**Crystals that contain palladium: calculated Poisson's ratio, density of states near the Fermi level and elastic constant C44**

For 9 crystals that contain palladium, the Poisson's ratio, density of states near the Fermi level and elastic constant C44 were calculated with PBEsol. The program used was GPAW. The table below shows the results.

\begin{tabular}{lrrrr}
\hline
crystal & structure & Poisson's ratio & DOS within 0.2 eV of the Fermi level (states/eV per atom) & C44 (GPa) \\
\hline
CuPd & CsCl type & 0.3696 & 1.006 & 105 \\
PdPtSe2 & P-3m1 & 0.4655 & 0.510 & 6 \\
Hf3Pd5 & P4/mmm & 0.3561 & 0.490 & 61 \\
CdPdO2 & P4/mmm & 0.4083 & 0.446 & 8 \\
Au3Pd & P-6m2 & 0.4018 & 0.421 & 26 \\
LiPd & CsCl type & 0.3396 & 0.344 & 50 \\
AlPd & CsCl type & 0.3527 & 0.316 & 89 \\
CdPd & P4/mmm & 0.3511 & 0.245 & 75 \\
ZnPd & P4/mmm & 0.3453 & 0.211 & 92 \\
\hline
\end{tabular}

Of all crystals in the table, PdPtSe2 has the highest Poisson's ratio and LiPd the lowest. The density of states near the Fermi level and the Poisson's ratio tend to rise together: a higher density of states near the Fermi level usually goes with a higher Poisson's ratio. CuPd and CdPdO2 do not follow this tendency. CuPd has the higher density of states near the Fermi level (1.006 states/eV per atom against 0.446 states/eV per atom), but its Poisson's ratio is lower (0.3696 against 0.4083).